Elastic constant C33, formation energy and shear modulus of 10 crystals of space group P6_3mc, from MACE-MPA-0 calculations in MACE 0.3.16.

| crystal | C33 (GPa) | formation energy (eV/atom) | shear modulus (GPa) |
|---|---|---|---|
| MgHgTe2 | 57 | -0.5385 | 13.31 |
| MgZn2O3 | 184 | -1.9703 | 42.32 |
| Zn2CuO3 | 177 | -1.2088 | 28.25 |
| ZrAlWC | 233 | -0.3933 | 83.84 |
| CaIn2SbP | 66 | -0.4827 | 19.51 |
| TiMoSiC | 193 | -0.5345 | 95.61 |
| BaIn2SbP | 56 | -0.4996 | 19.23 |
| MgIn2SbP | 73 | -0.1728 | 14.58 |
| MgScPtSi | 193 | -0.7630 | 52.59 |
| SrIn2SbP | 60 | -0.5008 | 19.58 |

The highest elastic constant C33 belongs to ZrAlWC at 233 GPa, the lowest elastic constant C33 to BaIn2SbP at 56 GPa. Shear modulus and elastic constant C33 tend to rise together in this table. Against the trend, SrIn2SbP has a higher shear modulus than MgIn2SbP, 19.58 GPa against 14.58 GPa, while its elastic constant C33 of 60 GPa is lower than the 73 GPa of MgIn2SbP. For the 4 crystals that contain indium, the mean elastic constant C33 is 64 GPa, compared with 173 GPa for the rest.